For 10 point defects in crystals that contain oxygen, the maximum atomic spin moment and maximum gap near the Fermi level were calculated with LDA+U, using VASP 6.6.1, and the results are collected in the following table. The structures used here are those obtained from a previous relaxation with PBEsol.

| crystal | crystal structure | defect | max. spin moment of an atom (μB) | max. gap near the Fermi level (eV) |
|---|---|---|---|---|
| TiSiO4 | F-43m | Ti vacancy, cell of 23 atoms | 0.6 | 3.34 |
| LiNbO3 | R3c | Ti-doped, cell of 40 atoms | 0.1 | 3.26 |
| LuAlGa2O6 | R3 | Zn-doped, cell of 40 atoms | 0.1 | 3.13 |
| Al2CoO4 | spinel | Mn-doped, cell of 28 atoms | 4.5 | 2.49 |
| Li2CrO4 | Cmcm | Li interstitial, cell of 29 atoms | 0.7 | 2.00 |
| Ba4Ta2O9 | P6_3/m | Mo-doped, cell of 30 atoms | 0.8 | 1.96 |
| TiGeN2O | Cm | 8.33% C | 0.3 | 1.77 |
| VBO4 | I-4 | F-doped, cell of 24 atoms | 0.9 | 1.67 |
| MnCuO2 | P-1 | Ag-doped, cell of 32 atoms | 3.7 | 1.15 |
| WO3 | P4/ncc | 25% Ce | 0.0 | 0.65 |

The maximum atomic spin moment and the maximum gap near the Fermi level show no discernible correlation here. The maximum gap near the Fermi level is largest for the Ti vacancy in TiSiO4, at 3.34 eV, and smallest for WO3 with 25% Ce, at 0.65 eV.